The table lists the lattice parameter c, birefringence and refractive index of 15 crystals with the rutile structure. All values were calculated with PBEsol in VASP.

```
crystal   c (Å)  birefringence, extraordinary less ordinary index  long-wavelength refractive index
TiO2     2.9426                                            0.2541                             2.821
CeO2     3.6051                                            0.2062                             2.514
ZrO2     3.2431                                            0.1396                             2.269
HfO2     3.1982                                            0.1344                             2.173
GeO2     2.8869                                            0.0668                             2.100
ThO2     3.7276                                            0.1232                             2.082
MgC2     4.9030                                           -0.1735                             2.065
MgH2     3.0050                                            0.0093                             2.032
CaBr2    4.3289                                            0.0280                             1.802
PbF2     3.8880                                            0.0581                             1.772
CaCl2    4.1387                                            0.0301                             1.688
SrCl2    4.4457                                            0.0343                             1.628
ZnF2     3.1383                                            0.0311                             1.604
BeF2     2.5557                                            0.0160                             1.526
MgF2     3.0551                                            0.0106                             1.414
```

In most cases, where the refractive index is higher, the birefringence is higher. Not all pairs follow the trend. MgC2 has a higher refractive index than ZnF2 (2.065 vs. 1.604). Its birefringence is lower, though: -0.1735 vs. 0.0311.

One element changes down a group: TiO2 0.2541, ZrO2 0.1396, HfO2 0.1344. The birefringence falls at each step. MgC2 and MgH2 have nearly the same refractive index, 2.065 and 2.032. Their birefringence differs clearly: -0.1735 against 0.0093.